# Crystals of space group C2/m: maximum atomic spin moment, density and degree of spin polarisation near the Fermi level

Below are 7 crystals of space group C2/m with their maximum atomic spin moment, density and degree of spin polarisation near the Fermi level, all computed at the PBEsol level using VASP.

| crystal | max. spin moment of an atom (μB) | density (g/cm³) | degree of spin polarisation (%) |
|---|---|---|---|
| Ni2Cu3 | 0.073 | 9.395 | 12.19 |
| Ni4Pd | 0.669 | 10.018 | 80.01 |
| Zr2HfCrN4 | 1.290 | 8.950 | 38.95 |
| Co3Cu2 | 1.570 | 9.374 | 68.72 |
| Co2Cu2Ag | 1.624 | 9.667 | 66.74 |
| CoAgAu2 | 1.750 | 15.039 | 70.59 |
| AlFeBi2O6 | 2.092 | 8.981 | 60.40 |

As the degree of spin polarisation near the Fermi level rises, the density mostly rises too, though not in every case. Despite a degree of spin polarisation near the Fermi level of 60.40 %, higher than the 12.19 % of Ni2Cu3, AlFeBi2O6 has a density of 8.981 g/cm³, which is lower than the 9.395 g/cm³ of Ni2Cu3. Of all entries, CoAgAu2 has the highest density, at 15.039 g/cm³, and Zr2HfCrN4 the lowest, at 8.950 g/cm³.